# Point defects in crystals that contain lead: outward shift of the neighbours, maximum shift of a host atom and defect formation energy

For 10 point defects in crystals that contain lead, we calculated the outward shift of the neighbours, maximum shift of a host atom and defect formation energy with PBEsol in the unnamed plane-wave code, and the results are listed in the table.

| crystal | crystal structure | defect | mean outward shift of neighbours (Å) | max. shift of a host atom (Å) | defect formation energy (eV) |
|---|---|---|---|---|---|
| SnPbSe2 | R-3m | Pb-on-Sn antisite, cell of 28 atoms | 0.047 | 0.05 | −0.2 |
| Pb4Se3S | Pmmm | S-on-Se antisite (site 1 of 2), cell of 32 atoms | −0.047 | 0.05 | 0.0 |
| SnPb4Se5 | R-3m | Sn-on-Pb antisite (site 1 of 2), cell of 30 atoms | −0.051 | 0.05 | 0.2 |
| Si5GeSnPb | Cm | Sn vacancy, cell of 31 atoms | −0.497 | 1.43 | 1.5 |
| Pb7TeSeS5 | R3m | S vacancy (site 2 of 5), cell of 41 atoms | −0.087 | 0.11 | 2.0 |
| Pb7TeSe5S | R3m | Se vacancy (site 2 of 5), cell of 41 atoms | −0.094 | 0.11 | 2.2 |
| ZrHf2MoPb2 | Immm | Zr vacancy, cell of 35 atoms | −0.081 | 0.31 | 2.5 |
| SiPbTeC | – | Pb vacancy, sheet, cell of 35 atoms | 0.319 | 0.33 | 3.3 |
| La5Pb3Cl | P6_3/mcm | Cl vacancy, cell of 35 atoms | −0.063 | 0.07 | 4.1 |
| ScNbPb2O6 | Amm2 | O vacancy (next to 1 Nb), cell of 29 atoms | 0.313 | 0.66 | 5.1 |

Of all the crystals listed, the Pb vacancy in SiPbTeC has the largest outward shift of the neighbours (0.319 Å) and the Sn vacancy in Si5GeSnPb the smallest (−0.497 Å). For this set of crystals, maximum shift of a host atom and outward shift of the neighbours appear to be unrelated. The mean outward shift of the neighbours is −0.167 Å for the 3 crystals that contain tin and 0.037 Å for all the others.